Below, the table shows the band gaps of 8 crystals of four elements, as we calculate them with PW91 in VASP 6.6.1. For the geometry, we rely on a prior relaxation with PBE. The formula of each crystal fixes its mean atomic mass, so this column is not a result of the calculations.

| crystal | structure | mean atomic mass (u) | band gap (eV) |
|---|---|---|---|
| TaSnPbC | Pmm2 | 129.7 | 0.0 |
| SnBi2Te2S2 | I-4m2 | 122.3 | 0.0 |
| InAg9GeBi | P3m1 | 113.9 | 0.0 |
| TiTaSi2Ge2 | F222 | 71.7 | 0.0 |
| Ba2HfTiO6 | Pmm2 | 59.7 | 2.4 |
| BaSrTi2O6 | Imm2 | 41.7 | 2.1 |
| Sr3MgNb2O9 | P-3m1 | 41.1 | 2.7 |
| CaCdCo4O8 | F-43m | 36.9 | 0.7 |

Most crystals follow one pattern here: the higher the mean atomic mass, the smaller the band gap. The trend breaks for Ba2HfTiO6 and CaCdCo4O8. Although the mean atomic mass of Ba2HfTiO6 is higher (59.7 u, compared with 36.9 u for CaCdCo4O8), the band gap of Ba2HfTiO6 is larger (2.4 eV, compared with 0.7 eV).